### Crystals of space group P4/mmm and their calculated electron mean free path at 300 K and Young's modulus

Calculations with PBEsol in the unnamed plane-wave code yielded the electron mean free path at 300 K and Young's modulus of 9 crystals of space group P4/mmm, which are listed below.

<table>
<tr><th>crystal</th><th>electron mean free path at 300 K (nm)</th><th>Young's modulus (GPa)</th></tr>
<tr><td>Ru2SiGe</td><td>33.79</td><td>272.7</td></tr>
<tr><td>In4NiAg</td><td>15.75</td><td>74.7</td></tr>
<tr><td>AlNiCu2</td><td>12.90</td><td>176.2</td></tr>
<tr><td>In2Pd</td><td>10.38</td><td>64.1</td></tr>
<tr><td>NiIr3</td><td>7.04</td><td>491.9</td></tr>
<tr><td>ZrHf3N4</td><td>5.99</td><td>415.9</td></tr>
<tr><td>HfNbCN</td><td>4.47</td><td>472.7</td></tr>
<tr><td>Ti3Zn2W</td><td>3.82</td><td>159.2</td></tr>
<tr><td>TiTaGe2</td><td>2.87</td><td>145.3</td></tr>
</table>

Of all entries, NiIr3 shows the highest Young's modulus, 491.9 GPa, and In2Pd the lowest, 64.1 GPa. A comparison of the Young's modulus with the electron mean free path at 300 K reveals no clear trend for the crystals listed.